### Films that contain lead: minimum direct gap, electron affinity and surface energy

Calculated values of minimum direct gap, electron affinity and surface energy for 15 films that contain lead are collected in the table. The calculations used PBEsol in Quantum ESPRESSO.

```json
[
  {"crystal": "RuPbO4(100)", "crystal structure": "P-42_1m", "film": "4.7 Å", "minimum direct gap (eV)": 0.28, "electron affinity (eV)": 5.164, "surface energy (J/m²)": 0.498},
  {"crystal": "Pb3O4(100)", "crystal structure": "Pbam", "film": "17.0 Å", "minimum direct gap (eV)": 1.41, "electron affinity (eV)": 4.892, "surface energy (J/m²)": 0.301},
  {"crystal": "WPbO4(001)", "crystal structure": "I4_1/a", "film": "11.9 Å", "minimum direct gap (eV)": 3.13, "electron affinity (eV)": 4.047, "surface energy (J/m²)": 0.291},
  {"crystal": "Pb2SeS(100)", "crystal structure": "P4/nmm", "film": "6.4 Å", "minimum direct gap (eV)": 1.00, "electron affinity (eV)": 3.992, "surface energy (J/m²)": 0.515},
  {"crystal": "SnPb4Se3S2(11-20)", "crystal structure": "R-3m", "film": "6.4 Å", "minimum direct gap (eV)": 0.22, "electron affinity (eV)": 3.985, "surface energy (J/m²)": 0.556},
  {"crystal": "Pb5Te4Se(11-20)", "crystal structure": "R-3m", "film": "9.0 Å", "minimum direct gap (eV)": 0.95, "electron affinity (eV)": 3.936, "surface energy (J/m²)": 0.334},
  {"crystal": "Pb4Te2SeS(010)", "crystal structure": "C2/m", "film": "8.8 Å", "minimum direct gap (eV)": 1.02, "electron affinity (eV)": 3.779, "surface energy (J/m²)": 0.339},
  {"crystal": "Pb6SeS5(010)", "crystal structure": "C2/m", "film": "12.6 Å", "minimum direct gap (eV)": 0.93, "electron affinity (eV)": 3.580, "surface energy (J/m²)": 0.406},
  {"crystal": "SnPb4Te3S2(11-20)", "crystal structure": "R-3m", "film": "4.4 Å", "minimum direct gap (eV)": 1.25, "electron affinity (eV)": 3.529, "surface energy (J/m²)": 0.236},
  {"crystal": "CdPbSeS(11-20)", "crystal structure": "R3m", "film": "8.0 Å", "minimum direct gap (eV)": 1.88, "electron affinity (eV)": 3.429, "surface energy (J/m²)": 0.263},
  {"crystal": "ZnPbS2(11-20)", "crystal structure": "R3m", "film": "3.9 Å", "minimum direct gap (eV)": 1.93, "electron affinity (eV)": 3.377, "surface energy (J/m²)": 0.295},
  {"crystal": "Cd2SnPb2S5(11-20)", "crystal structure": "R3m", "film": "4.0 Å", "minimum direct gap (eV)": 1.90, "electron affinity (eV)": 3.222, "surface energy (J/m²)": 0.231},
  {"crystal": "ZnPbPF(100)", "crystal structure": "P4/nmm", "film": "4.0 Å", "minimum direct gap (eV)": 1.45, "electron affinity (eV)": 3.032, "surface energy (J/m²)": 0.472},
  {"crystal": "PbClF(100)", "crystal structure": "P4/nmm", "film": "8.1 Å", "minimum direct gap (eV)": 3.85, "electron affinity (eV)": 2.924, "surface energy (J/m²)": 0.285},
  {"crystal": "CsPbBr3(010)", "crystal structure": "Pnma", "film": "6.8 Å", "minimum direct gap (eV)": 3.45, "electron affinity (eV)": 2.422, "surface energy (J/m²)": 0.189}
]
```

On the whole, the crystals with a larger minimum direct gap are those with a lower surface energy, with some exceptions. Against the trend, the surface energy of ZnPbS2(11-20) (0.295 J/m²) is higher than that of SnPb4Te3S2(11-20) (0.236 J/m²), even though the minimum direct gap of ZnPbS2(11-20) is larger, 1.93 eV against 1.25 eV. ZnPbPF(100) and Pb5Te4Se(11-20) also go against the tendency. The minimum direct gap of ZnPbPF(100) is larger, 1.45 eV compared with 0.95 eV, but the surface energy of ZnPbPF(100) is higher, 0.472 J/m² compared with 0.334 J/m². The surface energy is highest for SnPb4Se3S2(11-20) (0.556 J/m²) and lowest for CsPbBr3(010) (0.189 J/m²).